Crystals that contain silicon compared by formation energy and mean nearest-neighbour distance

We calculate the formation energy and mean nearest-neighbour distance of 8 crystals that contain silicon. We use PBEsol and run the calculations in the unnamed code. The table below shows the results. We list the mean atomic mass for comparison. It comes from the formula, not from the calculations.

<table>
<tr><th>crystal</th><th>mean atomic mass (u)</th><th>formation energy (eV/atom)</th><th>mean nearest-neighbour distance (Å)</th></tr>
<tr><td>SiGe (P3m1)</td><td>50.36</td><td>0.02</td><td>2.385</td></tr>
<tr><td>Co4PtRuSi6 (I-42m)</td><td>58.37</td><td>-0.38</td><td>2.310</td></tr>
<tr><td>Co3PtSi4 (R3)</td><td>60.53</td><td>-0.61</td><td>2.342</td></tr>
<tr><td>ZrSi2Ge3 (I-4m2)</td><td>60.88</td><td>0.25</td><td>2.443</td></tr>
<tr><td>Si4Ge4SnPbC2 (Cm)</td><td>62.73</td><td>0.42</td><td>2.216</td></tr>
<tr><td>Si2Ge3Pb (Cm)</td><td>80.21</td><td>0.18</td><td>2.444</td></tr>
<tr><td>SiGe4SnPb2 (I-4)</td><td>106.46</td><td>0.17</td><td>2.526</td></tr>
<tr><td>Pt2SiGe (P2_1/m)</td><td>122.72</td><td>-0.62</td><td>2.440</td></tr>
</table>

In this table the formation energy and the mean nearest-neighbour distance show no clear relation. The formation energy of Si4Ge4SnPbC2 is 0.42 eV/atom. This is the highest value here. The lowest value belongs to Pt2SiGe, at -0.62 eV/atom. The 3 crystals that contain platinum have a mean formation energy of -0.54 eV/atom. The others have a mean of 0.21 eV/atom.